## Results for the Fermi velocity and mean nearest-neighbour distance of crystals with the fcc structure

We calculated the Fermi velocity and mean nearest-neighbour distance of 10 crystals with the fcc structure with AM05, using VASP, and collected the results in the table below.

| crystal | mean Fermi velocity (×10⁵ m/s) | mean nearest-neighbour distance (Å) |
|---|---|---|
| Co | 3.731 | 2.443 |
| Cu | 10.989 | 2.521 |
| Ir | 7.910 | 2.704 |
| Mo | 5.636 | 2.798 |
| W | 4.861 | 2.823 |
| Al | 14.811 | 2.833 |
| Ga | 16.262 | 2.917 |
| Ta | 5.748 | 2.949 |
| Sn | 15.303 | 3.340 |
| Ca | 3.635 | 3.880 |

Of the crystals listed, Ca had the largest mean nearest-neighbour distance (3.880 Å) and Co the smallest (2.443 Å). The values gave no indication of a clear link between the Fermi velocity and the mean nearest-neighbour distance.